# Crystals that contain sulfur: density, volume per atom and degree of spin polarisation near the Fermi level

For 11 crystals that contain sulfur, we calculated the density, volume per atom and degree of spin polarisation near the Fermi level with PBE in Quantum ESPRESSO 7.5, and the results are listed in the table.

```json
[
  {"crystal": "BaSrV2S6", "structure": "P-6m2", "density (g/cm³)": 3.97, "volume per atom (Å³)": 21.72, "degree of spin polarisation (%)": 80},
  {"crystal": "CuSO4", "structure": "F-43m", "density (g/cm³)": 2.14, "volume per atom (Å³)": 20.61, "degree of spin polarisation (%)": 99},
  {"crystal": "BaCoSO", "structure": "Cmcm", "density (g/cm³)": 5.24, "volume per atom (Å³)": 19.34, "degree of spin polarisation (%)": 93},
  {"crystal": "Sr2RhS2O2", "structure": "Imm2", "density (g/cm³)": 4.75, "volume per atom (Å³)": 18.69, "degree of spin polarisation (%)": 54},
  {"crystal": "NaVS2", "structure": "R3m", "density (g/cm³)": 3.11, "volume per atom (Å³)": 18.40, "degree of spin polarisation (%)": 100},
  {"crystal": "TlCo2S2", "structure": "I4/mmm", "density (g/cm³)": 7.06, "volume per atom (Å³)": 18.16, "degree of spin polarisation (%)": 36},
  {"crystal": "TiCrS3", "structure": "R3c", "density (g/cm³)": 3.81, "volume per atom (Å³)": 17.08, "degree of spin polarisation (%)": 75},
  {"crystal": "Cr3S4", "structure": "C2/m", "density (g/cm³)": 3.98, "volume per atom (Å³)": 16.94, "degree of spin polarisation (%)": 17},
  {"crystal": "SrRuSO2", "structure": "P4/mmm", "density (g/cm³)": 5.37, "volume per atom (Å³)": 15.62, "degree of spin polarisation (%)": 17},
  {"crystal": "ScCo2CuS4", "structure": "P4/mmm", "density (g/cm³)": 4.72, "volume per atom (Å³)": 15.61, "degree of spin polarisation (%)": 3},
  {"crystal": "TiFeS2", "structure": "P-3m1", "density (g/cm³)": 4.80, "volume per atom (Å³)": 14.53, "degree of spin polarisation (%)": 57}
]
```

If we sort the table by degree of spin polarisation near the Fermi level, NaVS2 comes out on top with 100 % and ScCo2CuS4 at the bottom with 3 %. On the whole, volume per atom and degree of spin polarisation near the Fermi level move in the same direction here. Crystals with a larger volume per atom mostly show a higher degree of spin polarisation near the Fermi level. A counterexample is BaSrV2S6, which has a larger volume per atom than NaVS2 (21.72 Å³ against 18.40 Å³) and still a degree of spin polarisation near the Fermi level that is lower (80 % against 100 %). Cr3S4 and TiFeS2 likewise do not follow the tendency. With 16.94 Å³, Cr3S4 has the larger volume per atom (compared with 14.53 Å³ for TiFeS2), but the degree of spin polarisation near the Fermi level of Cr3S4 is lower, 17 % as opposed to 57 %. A similar volume per atom does not mean a similar degree of spin polarisation near the Fermi level. For NaVS2 the values are 18.40 Å³ and 100 %, for TlCo2S2 they are 18.16 Å³ and 36 %. A word of caution: whether all of these crystals can be made is not something these calculations reveal. Some exist only on paper.